**Volume per atom and formation energy of crystals of space group P-62m**

UPET 0.3.1 calculations at the PET-OMat-S level gave the volume per atom and formation energy of the 10 crystals of space group P-62m listed here.

```
crystal	volume per atom (Å³)	formation energy (eV/atom)
Na5AgTe3	33.751	-0.682
KS	31.479	-0.953
LaMgGa	25.673	-0.477
ZrAlNi	16.011	-0.651
Pt2Ge	15.896	-0.348
GaPt2	15.259	-0.461
FeAgP	14.960	0.338
NbCrGe	14.912	-0.284
Co2NiIrAs2	13.118	-0.043
Ni2P	11.105	-0.510
```

As a rule, a larger volume per atom goes with a lower formation energy in this table. One exception: Pt2Ge has a larger volume per atom than Ni2P (15.896 Å³ against 11.105 Å³), while its formation energy is higher (-0.348 eV/atom against -0.510 eV/atom).

Na5AgTe3 has the largest volume per atom in the table (33.751 Å³), and Ni2P has the smallest (11.105 Å³). FeAgP and NbCrGe have nearly the same volume per atom (14.960 Å³ and 14.912 Å³) but clearly different formation energy: 0.338 eV/atom against -0.284 eV/atom.